# Crystals of space group P-6m2: band gap, lattice parameter a and Debye temperature

For 12 crystals of space group P-6m2, the table reports the band gap, lattice parameter a and Debye temperature, computed at the PBE level in Quantum ESPRESSO 7.5.

| crystal | band gap (eV) | a (Å) | elastic Debye temperature (K) |
|---|---|---|---|
| SiC | 0.6 | 3.0923 | 1067 |
| Nb2MoCN2 | 0.0 | 2.9569 | 722 |
| Nb3CN2 | 0.0 | 2.9914 | 709 |
| TaNbN2 | 0.0 | 2.9703 | 662 |
| LiScO2 | 3.1 | 3.5977 | 648 |
| ZrHfN2 | 0.0 | 3.1734 | 554 |
| Ti2BrN | 0.0 | 3.1094 | 535 |
| ScV2BrN2 | 0.0 | 3.1176 | 496 |
| LiInO2 | 0.5 | 3.7292 | 433 |
| Y2Te2S | 0.8 | 4.4791 | 194 |
| Y2Te2Se | 0.6 | 4.6117 | 171 |
| RbPb2PBr2 | 0.3 | 4.3015 | 155 |

As a tendency, the lattice parameter a is smaller for crystals whose Debye temperature is higher. One case that departs from this is SiC, whose Debye temperature of 1067 K exceeds the 662 K of TaNbN2, while its lattice parameter a of 3.0923 Å is larger than the 2.9703 Å of TaNbN2. Another exception is found for LiScO2 and Ti2BrN. Of the two, LiScO2 has the higher Debye temperature, at 648 K against 535 K, while its lattice parameter a (3.5977 Å) is larger than that of Ti2BrN (3.1094 Å). Of the crystals listed, SiC has the highest Debye temperature (1067 K) and RbPb2PBr2 the lowest (155 K).

Not every crystal listed here has necessarily been made, and calculations of this kind cannot establish whether it can be. Some are known only on paper.